Table of change in volume per atom, density of states near the Fermi level, substitution energy and distance to the site's neighbours for point defects in crystals that contain carbon

For 16 point defects in crystals that contain carbon I give here the change in volume per atom, density of states near the Fermi level, substitution energy and distance to the site's neighbours. The values come from my own calculations with PBEsol, run in GPAW.

| crystal | crystal structure | defect | change in volume (%) | DOS within 0.4 eV of the Fermi level (states/eV per atom) | substitution energy (eV) | mean distance to neighbours (Å) |
|---|---|---|---|---|---|---|
| Zr2SeC | R-3m | Pb-doped, cell of 28 atoms | 2.3 | 0.300 | 4.74 | 2.4960 |
| ZrTaC2 | P-3m1 | V-doped, cell of 36 atoms | −1.7 | 0.286 | 1.52 | 2.2081 |
| TaNbC2 | P-6m2 | W-doped, cell of 32 atoms | −0.5 | 0.400 | 1.15 | 2.1165 |
| NbSi3C4 | P3m1 | Y-doped, cell of 32 atoms | 2.0 | 0.205 | 0.34 | 2.2365 |
| ZrHf2C3 | P-3m1 | Cl-doped, cell of 24 atoms | 3.0 | 0.187 | 0.24 | 2.4961 |
| HfNbAlC | P-3m1 | Zr-doped, cell of 32 atoms | 0.2 | 0.347 | 0.03 | 2.2476 |
| MoC | WC type | W-doped, cell of 36 atoms | 0.1 | 0.221 | −0.04 | 2.1778 |
| Si3Ge2SnC2 | Pmm2 | P-doped, +3% biaxial strain in the (001) plane, cell of 32 atoms | −0.6 | 0.237 | −0.17 | 2.3486 |
| Ta2NbWC4 | P3m1 | Zr-doped, cell of 32 atoms | 0.8 | 0.237 | −0.27 | 2.2818 |
| Ge7C | P-43m | N-doped, cell of 32 atoms | 0.4 | 0.160 | −0.39 | 2.1293 |
| Ge3C | P-4m2 | Al-doped, cell of 32 atoms | 4.6 | 0.130 | −0.66 | 2.3782 |
| Si2GeC | Pmm2 | B-doped, cell of 32 atoms | −3.3 | 0.154 | −0.72 | 2.0391 |
| Mo3P2C | R32 | S-doped, cell of 24 atoms | 2.5 | 0.446 | −1.65 | 2.4286 |
| Si5Ge3C2 | R3m | P-doped, cell of 30 atoms | 4.3 | 0.186 | −1.74 | 2.4082 |
| Si4GeC3 | P-43m | B-doped, cell of 32 atoms | −3.8 | 0.179 | −1.98 | 1.9201 |
| Ge5C | I-4m2 | Al-doped, cell of 30 atoms | 3.7 | 0.153 | −2.90 | 2.5455 |

The change in volume per atom ranges from −3.8 % for B-doped Si4GeC3 to 4.6 % for Al-doped Ge3C. I see a general tendency for the distance to the site's neighbours to be larger in crystals whose change in volume per atom is larger. N-doped Ge7C has a larger change in volume per atom than P-doped Si3Ge2SnC2 (0.4 % against −0.6 %), yet its distance to the site's neighbours is smaller: 2.1293 Å against 2.3486 Å.

The defect energies are for neutral defects, with atoms exchanged with the pure elements.